The table below lists the shear modulus and volume per atom of 17 crystals that contain scandium, calculated with SevenNet-l3i5 in SevenNet 0.13.0.

```
crystal	structure	shear modulus (GPa)	volume per atom (Å³)
ScTaS2	P-3m1	70	16.379
Sc2ZrSiO7	Cm	37	13.519
YScAl2O6	P-3m1	85	11.314
YSc4AlIn2N8	Pm	89	12.023
Sc3In5N8	P-4	43	15.497
ScSbO4	I-4	10	27.192
Sc3AlN4	C2/m	124	10.863
ScN	P6_3/mmc	54	13.605
ScAlGa2N4	P-42m	70	12.208
ScInN2	P4/mmm	97	12.302
ScIn3N4	P3m1	46	15.681
LaScTa2O8	Cm	40	13.913
YScAl2O6	R3	82	10.904
Sc2TaNbRu4	P4/nmm	50	16.210
Sc4Al2GaInN8	Cmmm	121	10.836
Sc3In2N5	C2/m	93	12.205
Sc5InN6	C2/m	118	11.775
```

The shear modulus ranged from 10 GPa for ScSbO4 to 124 GPa for Sc3AlN4. A larger volume per atom mostly went together with a lower shear modulus. Against the tendency, ScTaS2 shows a larger volume per atom than Sc2ZrSiO7 (16.379 Å³ vs. 13.519 Å³), while its shear modulus is higher (70 GPa vs. 37 GPa). A mean shear modulus of 95 GPa was found for the 6 crystals that contain aluminium, compared with 60 GPa for the remainder.